Calculated with PBE in ABINIT, the band gap and electron affinity of 8 single layers that contain bromine are listed here. Structures come from an earlier relaxation with PBEsol.

| crystal | band gap (eV) | electron affinity (eV) |
|---|---|---|
| LiBr | 5.4 | 1.89 |
| ZnSnI4Br2 | 1.2 | 5.07 |
| ZnSnBr6 | 2.1 | 4.94 |
| AuBr | 0.3 | 5.52 |
| CuBr | 1.6 | 3.52 |
| BiSbBr6 | 2.6 | 4.11 |
| AgBr | 1.8 | 4.46 |
| CoBr2 | 0.3 | 5.62 |

As a rule, though not in every case, the crystals with a larger electron affinity have a smaller band gap. ZnSnBr6 and CuBr go against this tendency. The electron affinity of ZnSnBr6 is 4.94 eV and that of CuBr is 3.52 eV, but the band gap of ZnSnBr6, 2.1 eV, is larger than that of CuBr, 1.6 eV.